The calculations used PET-OMat-S as implemented in UPET 0.3.1. They were carried out for 9 crystals of space group P-31m. The table gives the resulting mean nearest-neighbour distance, isotopically pure lattice thermal conductivity at 300 K and lattice parameter c.

```
crystal	mean nearest-neighbour distance (Å)	lattice thermal conductivity at 300 K, single isotopes (W/(m K))	c (Å)
SrBi2O6	2.2020	5	5.446
PbSb2O6	2.0891	5	5.483
SrSb2O6	2.0837	8	5.463
CaSb2O6	2.0655	10	5.106
CdSb2O6	2.0600	7	4.929
HgAs2O6	1.9302	6	5.107
CaAs2O6	1.9260	12	5.150
CdAs2O6	1.9207	9	4.978
CdP2O6	1.7889	14	5.008
```

In the series CdP2O6 14 W/(m K), CdAs2O6 9 W/(m K), CdSb2O6 7 W/(m K), one element moves down its group. The isotopically pure lattice thermal conductivity at 300 K falls at each step. In most pairs of crystals, the one with the larger mean nearest-neighbour distance has the lower isotopically pure lattice thermal conductivity at 300 K. SrSb2O6 and HgAs2O6 go against this tendency. SrSb2O6 has the larger mean nearest-neighbour distance, 2.0837 Å against 1.9302 Å. Yet its isotopically pure lattice thermal conductivity at 300 K is higher, 8 W/(m K) against 6 W/(m K).